Calculated band gap, ionisation energy and electron affinity for films that contain strontium

This table covers 8 films that contain strontium. Its columns give the band gap, ionisation energy and electron affinity. The numbers come from HISS calculations run in the unnamed plane-wave code. Keep in mind how the structures were prepared. They were relaxed earlier with HSE06.

```
crystal          crystal structure    film  band gap (eV)  ionisation energy (eV)  electron affinity (eV)
SrAlGaSe4(100)              P4/nbm  11.5 Å            3.5                     7.0                   3.515
Sr2MgSb2(100)               Cmc2_1   4.7 Å            1.1                     4.1                   2.970
SrMg2As2(11-20)              P-3m1  17.6 Å            2.3                     4.8                   2.567
Sr2SnO4(110)                  Cmce  13.0 Å            4.8                     6.9                   2.052
SrTa2O6(11-20)               P-31m   5.3 Å            6.7                     8.4                   1.661
Sr2ZnAsP(110)               Cmc2_1  16.3 Å            1.5                     3.1                   1.632
SrCa4O5(010)                  C2/m   3.4 Å            3.9                     5.0                   1.055
Sr2TiO4(100)                I4/mmm   7.7 Å            4.3                     5.3                   0.977
```

Which crystal has the highest ionisation energy? The answer is SrTa2O6(11-20), with 8.4 eV. The lowest ionisation energy is found for Sr2ZnAsP(110), with 3.1 eV. The band gap and the ionisation energy tend to move together. Where the band gap is larger, the ionisation energy is usually higher too. A few crystals may not follow this. Here is one exception. The band gap of Sr2TiO4(100) is 4.3 eV, and that of SrAlGaSe4(100) is 3.5 eV. So Sr2TiO4(100) has the larger band gap. But the ionisation energy of Sr2TiO4(100) is lower: 5.3 eV, compared with 7.0 eV for SrAlGaSe4(100).